The table covers 11 crystals that contain selenium. Its columns give the volume per atom and density, as calculated with GFN1-xTB in tblite 0.8.0. The mean atomic mass comes from the formula alone, not from the calculations.

| crystal | mean atomic mass (u) | volume per atom (Å³) | density (g/cm³) |
|---|---|---|---|
| ReW3Se8 (Pmm2) | 114.12 | 18.8 | 10.105 |
| W3MoSe4S4 (P-6m2) | 90.97 | 18.0 | 8.412 |
| WMoSeS3 (Pm) | 75.82 | 17.8 | 7.090 |
| W2Se3S (Cm) | 106.11 | 18.2 | 9.658 |
| ZrSe2 (fluorite) | 83.06 | 23.1 | 5.958 |
| LiMo6Se8 (R-3) | 80.96 | 20.5 | 6.553 |
| ZrSe2 (I4_1/amd) | 83.06 | 25.9 | 5.316 |
| W2SeS3 (Pmn2_1) | 90.47 | 17.5 | 8.598 |
| TaWMo2Se8 (P-6m2) | 99.04 | 19.3 | 8.501 |
| W3MoSe4S4 (Cm) | 90.97 | 18.0 | 8.396 |
| BeSe (NiAs type) | 43.99 | 15.1 | 4.826 |

The volume per atom of ZrSe2 (I4_1/amd) is 25.9 Å³. This is the largest value in the table. The volume per atom of BeSe is the smallest, at 15.1 Å³. In this table, the mean atomic mass and the volume per atom show no clear relation. The mean volume per atom is 18.2 Å³ for the 7 crystals that contain tungsten. It is 21.1 Å³ for the rest.